Below are 11 crystals of space group I-42d. For each, the volume per atom, maximum zone-centre phonon frequency without LO shift and band gap are given. The values come from LDA calculations in CP2K.

| crystal | volume per atom (Å³) | max. phonon at Γ, no LO shift (cm⁻¹) | band gap (eV) |
|---|---|---|---|
| CaSiAs2 | 22.778 | 420 | 0.7 |
| ZnSiAs2 | 20.868 | 398 | 1.1 |
| ZnGeP2 | 19.179 | 393 | 1.1 |
| Al2GeSe | 22.977 | 392 | 1.2 |
| CdSiAs2 | 23.221 | 388 | 0.7 |
| AlCuSe2 | 20.864 | 366 | 1.0 |
| ZnSnP2 | 21.649 | 361 | 1.0 |
| CdGeAs2 | 24.329 | 264 | 0.0 |
| In2BiAs | 31.769 | 215 | 0.0 |
| InAgSe2 | 26.678 | 211 | 0.0 |
| TlCuTe2 | 30.253 | 193 | 0.0 |

The largest volume per atom belongs to In2BiAs, at 31.769 Å³. The smallest volume per atom belongs to ZnGeP2, at 19.179 Å³. As a rule, the band gap is smaller where the volume per atom is larger. The rule is not strict. An exception: Al2GeSe has a larger volume per atom than AlCuSe2 (22.977 Å³ against 20.864 Å³). Its band gap is larger all the same (1.2 eV against 1.0 eV). Split the table. The 3 crystals that contain zinc average 20.565 Å³ in volume per atom. The others average 25.359 Å³.

LDA usually gives volumes slightly smaller than measured. Densities are therefore slightly too high.